Table of density, formation energy and mean nearest-neighbour distance for crystals of two elements

Calculations with PET-OMat-S in UPET yield the density, formation energy and mean nearest-neighbour distance of the 11 crystals of two elements in the table.

```
crystal	density (g/cm³)	formation energy (eV/atom)	mean nearest-neighbour distance (Å)
ZrRe2 (P6_3/mmc)	14.6	-0.383	2.766
Pd3Ir (C2/c)	14.2	0.065	2.702
TaCu (P4/mmm)	13.5	0.120	2.750
Zr2Hf3 (C2/m)	10.5	0.001	3.138
NiCu (P3m1)	9.1	0.012	2.494
MnCo3 (Pmmm)	8.9	0.053	2.471
FeCo (Imma)	8.3	-0.038	2.446
HfSi (zinc blende)	6.2	0.503	2.622
NiS3 (Pmmm)	4.4	0.186	2.413
Al2Cu (I4/mcm)	4.4	-0.141	2.536
TiBe12 (I4/mmm)	2.3	-0.176	2.160
```

In this table, the formation energy and the density show no clear connection. In the table, the highest formation energy belongs to HfSi (0.503 eV/atom) and the lowest formation energy to ZrRe2 (−0.383 eV/atom).